**Computed formation energy, minimum optical phonon frequency, maximum zone-centre phonon frequency without LO shift and density of crystals of space group I-42m**

The table lists 6 crystals of space group I-42m with their formation energy, minimum optical phonon frequency, maximum zone-centre phonon frequency without LO shift and density, calculated with MACE-MPA-0 in MACE.

| crystal | formation energy (eV/atom) | min. optical phonon at Γ (cm⁻¹) | max. phonon at Γ, no LO shift (cm⁻¹) | density (g/cm³) |
|---|---|---|---|---|
| Na3NbO8 | -1.48 | -33.13 | 854.2 | 2.97 |
| KScZr2O6 | -3.14 | -219.02 | 758.8 | 4.51 |
| AlCo2AgTe4 | -0.07 | 51.25 | 283.2 | 5.70 |
| TiAl2PbO6 | -2.50 | -308.87 | 737.8 | 6.43 |
| KGe2BiO6 | -1.56 | -155.08 | 655.0 | 7.09 |
| HfTa3Se8 | -0.50 | -31.35 | 212.7 | 8.41 |

AlCo2AgTe4 has the highest minimum optical phonon frequency in the table, 51.25 cm⁻¹, and TiAl2PbO6 the lowest, -308.87 cm⁻¹. Crystals with a higher minimum optical phonon frequency mostly have a higher formation energy as well. The tendency does not hold for KScZr2O6 and TiAl2PbO6. Although KScZr2O6 has the higher minimum optical phonon frequency, -219.02 cm⁻¹ compared with -308.87 cm⁻¹, its formation energy of -3.14 eV/atom is lower than the -2.50 eV/atom of TiAl2PbO6. In the table of phonon frequencies, a negative value stands for an imaginary frequency. An imaginary frequency means that the structure is not stable in this form.